## Point defects in crystals that contain barium: distance to the site's neighbours, maximum gap near the Fermi level and change in volume per atom

This page collects 8 point defects in crystals that contain barium together with their distance to the site's neighbours, maximum gap near the Fermi level and change in volume per atom, which we calculated with PBEsol using CP2K.

| crystal | crystal structure | defect | mean distance to neighbours (Å) | max. gap near the Fermi level (eV) | change in volume (%) |
|---|---|---|---|---|---|
| BaI2 | P-62m | Se-doped, cell of 27 atoms | 3.26 | 2.16 | −0.782 |
| BaTe | CsCl type | Br-doped, cell of 32 atoms | 3.70 | 0.44 | −0.760 |
| BaZrS3 | Pnma | 8.33% Cl | 2.65 | 1.00 | 0.102 |
| BaCu2O2 | I4_1/amd | 12.5% H | 1.67 | 1.35 | 0.301 |
| BaSrTi2O6 | I4mm | Sb-doped, cell of 30 atoms | 2.03 | 2.00 | 1.917 |
| BaS | I4/mmm | 25% Sb, +1% biaxial strain in the (001) plane | 3.31 | 0.73 | 3.913 |
| BaGeB2O6 | R-3 | 25% Al | 1.78 | 2.93 | 4.231 |
| Ba2NaLiH6 | Fm-3m | Pb-doped, cell of 40 atoms | 2.27 | 1.14 | 4.660 |

BaGeB2O6 with 25% Al shows the largest maximum gap near the Fermi level in this set, 2.93 eV, and Br-doped BaTe the smallest, 0.44 eV. As a rule of thumb for this table, a larger maximum gap near the Fermi level goes along with a smaller distance to the site's neighbours, though not in every case. The tendency does not hold for Se-doped BaI2 and BaCu2O2 with 12.5% H. Although the maximum gap near the Fermi level of Se-doped BaI2 is larger (2.16 eV against 1.35 eV), its distance to the site's neighbours is larger than that of BaCu2O2 with 12.5% H (3.26 Å against 1.67 Å). Averaged over the 3 crystals that contain oxygen, the maximum gap near the Fermi level is 2.09 eV, compared with 1.09 eV for the rest.